Table: surface energy and band gap of films that contain zirconium

Here are surface energy and band gap for 12 films that contain zirconium. None of these are measured. They were calculated with r2SCAN+D3(BJ) in the unnamed plane-wave code.

```
crystal,crystal structure,film,surface energy (J/m²),band gap (eV)
ZrHfO4(100),Pmmn,3.6 Å,1.259,4.2
ZrO2(101),P4_2/nmc,5.9 Å,1.414,4.1
ScZrTaO6(100),P4_2nm,9.6 Å,1.491,4.1
ZrTiO4(100),I-4m2,5.8 Å,1.042,3.0
ZrSO(100),P4/nmm,14.4 Å,1.252,1.6
ZrAl3(100),I4/mmm,4.0 Å,2.032,0.0
Zr3O2(10-11),R-3c,11.5 Å,2.124,0.0
LiZrTa(10-10),P6_3/mmc,16.5 Å,1.589,0.0
Zr3Si(100),P4_2/n,10.9 Å,2.256,0.0
Zr2SiGe(100),Pmn2_1,5.7 Å,1.980,0.0
ZrTiSi2(010),Pmn2_1,20.1 Å,2.945,0.0
Zr4AgAu(110),P4/mmm,4.6 Å,1.986,0.0
```

Sort the crystals by surface energy. The band gap then mostly falls along the list. So a higher surface energy tends to go with a smaller band gap. Compare ScZrTaO6(100) with ZrSO(100). ScZrTaO6(100) has the higher surface energy: 1.491 J/m² against 1.252 J/m². Its band gap is larger, though: 4.1 eV against 1.6 eV. Compare ZrHfO4(100) and ZrSO(100). The surface energy is almost equal (1.259 J/m², 1.252 J/m²). The band gap is not (4.2 eV, 1.6 eV).